Elastic constant C44, bulk modulus and elastic constant C11 of crystals that contain cadmium

The table below lists the elastic constant C44, bulk modulus and elastic constant C11 of 13 crystals that contain cadmium. All values were calculated with PBEsol in the unnamed plane-wave code.

| crystal | structure | C44 (GPa) | bulk modulus (GPa) | C11 (GPa) |
|---|---|---|---|---|
| CdCoO2 | R-3m | 55 | 174 | 200.01 |
| Zn5CdO6 | P3m1 | 27 | 135 | 180.17 |
| Cd3Pd | Cu3Au type | 48 | 103 | 122.39 |
| Cr2CdS4 | spinel | 42 | 92 | 121.68 |
| Cd3Cu | Cu3Au type | 20 | 82 | 103.32 |
| Cd2TeSe | R-3m | 32 | 63 | 92.99 |
| Cd2HgS3 | P3m1 | 15 | 61 | 90.10 |
| Cd5Se2S3 | I-4m2 | 24 | 58 | 85.75 |
| CdSn4S5 | I4 | 13 | 56 | 118.96 |
| Sr2CdSe2F2 | P-4m2 | 31 | 55 | 105.96 |
| Zn5CdTe3Se3 | P3m1 | 17 | 53 | 80.42 |
| Mg2Cd3Se5 | I-4m2 | 22 | 50 | 75.80 |
| Cd3Te2Se | P3m1 | 12 | 44 | 67.20 |

Crystals with a higher elastic constant C11 tend to have a higher bulk modulus as well. CdSn4S5 and Cd2TeSe run against this tendency. CdSn4S5 has the higher elastic constant C11 (118.96 GPa against 92.99 GPa), yet its bulk modulus is lower (56 GPa against 63 GPa). The bulk modulus ranges from 44 GPa for Cd3Te2Se to 174 GPa for CdCoO2.